The minimum direct gaps of crystals of space group Cm

We calculated the minimum direct gaps of 8 crystals of space group Cm with LDA in GPAW 26.7.0. The table reports the results. The structures used here come from an earlier relaxation with r2SCAN. No calculation enters the mean atomic mass. It is derived from the formula of each crystal.

| crystal | mean atomic mass (u) | minimum direct gap (eV) |
|---|---|---|
| Ge2Bi2Te3S2 | 112 | 0.620 |
| Al3GaSe6 | 62 | 0.911 |
| YScIn4N6 | 56 | 1.463 |
| YScGa4N6 | 41 | 2.771 |
| Mg2Zn5CdO8 | 38 | 0.834 |
| ZrTi2GeO8 | 32 | 2.882 |
| YScAl4N6 | 27 | 2.586 |
| GaAl3N4 | 26 | 3.629 |

Of all crystals in the table, GaAl3N4 has the largest minimum direct gap, at 3.629 eV. The smallest minimum direct gap belongs to Ge2Bi2Te3S2, at 0.620 eV. As a rule, a larger minimum direct gap goes with a lower mean atomic mass, though the rule need not hold for every pair. Compare YScIn4N6 with Mg2Zn5CdO8. The minimum direct gap is 1.463 eV for YScIn4N6 and 0.834 eV for Mg2Zn5CdO8. The mean atomic mass, however, is 56 u for YScIn4N6 and 38 u for Mg2Zn5CdO8, so it is higher for YScIn4N6. In the series YScAl4N6 2.586 eV, YScGa4N6 2.771 eV, YScIn4N6 1.463 eV, in which one element descends its group, the minimum direct gap rises at some steps and falls at others.